**Results for films that contain silicon: density of states near the Fermi level and work function**

For 9 films that contain silicon we compute the density of states near the Fermi level and work function with r2SCAN+SOC in the unnamed plane-wave code. The table gives the values.

```
crystal            crystal structure                    film  DOS within 0.2 eV of the Fermi level (states/eV per atom)  work function (eV)
Si6GeC(11-20)                    R3m                   7.4 Å                                                       0.19                 5.1
BaSi2(10-11)                  P6/mmm                  14.5 Å                                                       0.38                 3.1
YCu2Si2(100)                  I4/mmm                   7.9 Å                                                       0.38                 4.2
TiRu2Si(110)                 Heusler                  10.5 Å                                                       0.39                 4.3
PdPtSi2(010)                  Pmc2_1                  12.0 Å                                                       0.44                 4.8
Zr2WSi2(100)                  P4/mbm                  13.3 Å                                                       0.62                 3.9
TiReSi(10-10)                      –  8 Å, Re at the surface                                                       0.70                 4.6
Ti2ReWSi2(10-10)                   –   8 Å, W at the surface                                                       0.79                 4.6
Ti2ReMoSi2(10-10)                  –  8 Å, Mo at the surface                                                       0.84                 4.5
```

The density of states near the Fermi level does not follow the work function in any clear way across these crystals. Averaging over the 3 crystals that contain rhenium, we obtain a density of states near the Fermi level of 0.78 states/eV per atom. The remaining crystals average 0.40 states/eV per atom. The density of states near the Fermi level is highest for Ti2ReMoSi2(10-10), at 0.84 states/eV per atom, and lowest for Si6GeC(11-20), at 0.19 states/eV per atom.